### The density of states near the Fermi level and bulk modulus of crystals of space group P4/mmm

Here we turn to 14 crystals of space group P4/mmm, whose density of states near the Fermi level and bulk modulus were calculated with PW91. All calculations were made in SIESTA, and the table below sets out the results.

| crystal | DOS within 0.2 eV of the Fermi level (states/eV per atom) | bulk modulus (GPa) |
|---|---|---|
| TaNbC2 | 0.35 | 316.4 |
| TaVC2 | 0.51 | 312.6 |
| Al2NiRu | 0.36 | 184.4 |
| Al2NiRh | 0.44 | 179.1 |
| Ta2Cu | 0.63 | 175.5 |
| Sr2NbSnO6 | 0.22 | 113.5 |
| LaZnPt2 | 0.39 | 112.0 |
| AgAu | 0.25 | 110.1 |
| GaH2F | 0.07 | 62.6 |
| Sc2PCl3 | 0.36 | 61.4 |
| LuIn2Ge | 0.40 | 60.8 |
| LuGaIn2 | 0.40 | 58.9 |
| InH2F | 0.07 | 53.7 |
| LiLaAg2 | 0.67 | 45.1 |

GaH2F and Sc2PCl3 have nearly the same bulk modulus, 62.6 GPa and 61.4 GPa, but clearly different density of states near the Fermi level: 0.07 states/eV per atom for GaH2F and 0.36 states/eV per atom for Sc2PCl3. For the crystals at hand, the density of states near the Fermi level does not follow the bulk modulus in any recognisable way. Among the 3 crystals that contain tantalum, the mean density of states near the Fermi level is 0.50 states/eV per atom. The remaining crystals have a mean of 0.33 states/eV per atom.